VASP 6.6.1 calculations with HSE06 gave the minimum direct gaps of the 8 crystals of space group F-43m in the table. Structures were relaxed beforehand with PBEsol. The mean atomic mass follows directly from each formula and is not an output of the calculations.

| crystal | minimum direct gap (eV) | mean atomic mass (u) |
|---|---|---|
| CaMgFeH6 | 4.072 | 14.03 |
| TiSi5N8 | 4.634 | 21.45 |
| ZrSi5N8 | 4.745 | 24.55 |
| HfSi5N8 | 4.709 | 30.78 |
| CsNaNiF6 | 4.255 | 36.51 |
| NaCaHfNbO6 | 3.948 | 43.05 |
| BaZrTiSnO6 | 3.770 | 49.11 |
| CsRbInAgBr6 | 1.163 | 92.05 |

Of all entries, ZrSi5N8 reaches the largest minimum direct gap, 4.745 eV, while CsRbInAgBr6 has the smallest minimum direct gap, 1.163 eV. Crystals with a higher mean atomic mass tend to have a smaller minimum direct gap. The tendency fails for HfSi5N8 compared with CaMgFeH6. Its mean atomic mass is higher (30.78 u against 14.03 u), but its minimum direct gap is larger (4.709 eV against 4.072 eV). The 3 crystals that contain silicon have a mean minimum direct gap of 4.696 eV, the others one of 3.442 eV. Moving down the group, as in TiSi5N8 4.634 eV, ZrSi5N8 4.745 eV, HfSi5N8 4.709 eV, the minimum direct gap does not follow a single direction.